The volume per atom and effective electron mass of crystals of three elements

The table below lists the volume per atom and effective electron mass of 9 crystals of three elements, calculated with r2SCAN in VASP.

```
crystal   structure  volume per atom (Å³)  electron mass (mₑ)
Ga3InAs4       P3m1                24.185                0.03
Mg2AsBr         R3m                28.712                0.19
Mg3Hg2S5      I-4m2                23.948                0.23
ZrPbN2       P4/nmm                16.449                0.24
Mg2NCl         R-3m                13.872                0.26
Si3Sn3N8        P-6                13.134                0.30
Sc4InN5        Immm                11.719                0.34
Sc2Si2O7       C2/m                11.567                1.96
TiSiO4         P321                18.455                2.44
```

In general, a larger volume per atom goes with a smaller effective electron mass, although the trend is not strict. The comparison of TiSiO4 with Si3Sn3N8 departs from the trend: the volume per atom is 18.455 Å³ for TiSiO4 and 13.134 Å³ for Si3Sn3N8, but the effective electron mass is 2.44 mₑ and 0.30 mₑ, so TiSiO4 has the larger value. A mean volume per atom of 13.793 Å³ is found for the 4 crystals that contain nitrogen, compared with 21.373 Å³ for the rest. Sc4InN5 and Sc2Si2O7 have nearly the same volume per atom, 11.719 Å³ and 11.567 Å³, but clearly different values of effective electron mass, 0.34 mₑ and 1.96 mₑ. With 28.712 Å³, the volume per atom of Mg2AsBr is the largest in the table. That of Sc2Si2O7, 11.567 Å³, is the smallest.